# Films with (110) faces that contain oxygen: electron affinity and band gap

All of the numbers in the following table come from calculations with PBEsol, run in the unnamed code. They give the electron affinity and band gap of 7 films with (110) faces that contain oxygen.

```
crystal      crystal structure    film  electron affinity (eV)  band gap (eV)
BeO(110)              P4_2/mnm   4.9 Å                    2.16           5.11
HfO2(110)               P2_1/c   3.6 Å                    2.59           3.98
SiO2(110)               rutile  14.8 Å                    4.01           3.89
ScTaO4(110)               P2/c  11.0 Å                    3.19           3.38
TaBO4(110)            I4_1/amd  13.2 Å                    4.66           3.37
NbBiO4(110)             Cmc2_1   3.8 Å                    3.89           3.02
TiO2(110)             I4_1/amd   6.7 Å                    4.30           2.24
```

- The electron affinity and the band gap generally move in opposite directions here: where the electron affinity is larger, the band gap is usually smaller.
- Not every pair follows the trend, however. SiO2(110) has a larger electron affinity than ScTaO4(110), with 4.01 eV compared with 3.19 eV, but its band gap of 3.89 eV is larger than the 3.38 eV of ScTaO4(110).
- If we sort the table by electron affinity, TaBO4(110) comes out on top with 4.66 eV, and BeO(110) sits at the bottom with 2.16 eV.